**Crystals that contain carbon: calculated density and phonon-limited resistivity at 300 K**

We calculate the density and phonon-limited resistivity at 300 K of 8 crystals that contain carbon with PBEsol in the unnamed plane-wave code, and the table below gives the results.

| crystal | structure | density (g/cm³) | resistivity from phonons at 300 K (μΩ cm) |
|---|---|---|---|
| VWSiC | Pmm2 | 9.3 | 84 |
| Mo2SiC | Pmm2 | 7.6 | 29 |
| Ta2Nb4C3 | P-3m1 | 10.3 | 27 |
| Zr2C | CdI2 type | 6.4 | 25 |
| TiNbC2 | P4/nmm | 6.5 | 20 |
| Zr3NbC4 | Cmmm | 7.0 | 18 |
| NbV2C | Cmcm | 7.4 | 17 |
| TiTa3C4 | Pm-3m | 12.4 | 15 |

The density does not follow the phonon-limited resistivity at 300 K in any clear way in this set. Zr2C gives the lowest density we find in this table, 6.4 g/cm³, while TiTa3C4 gives the highest density, 12.4 g/cm³.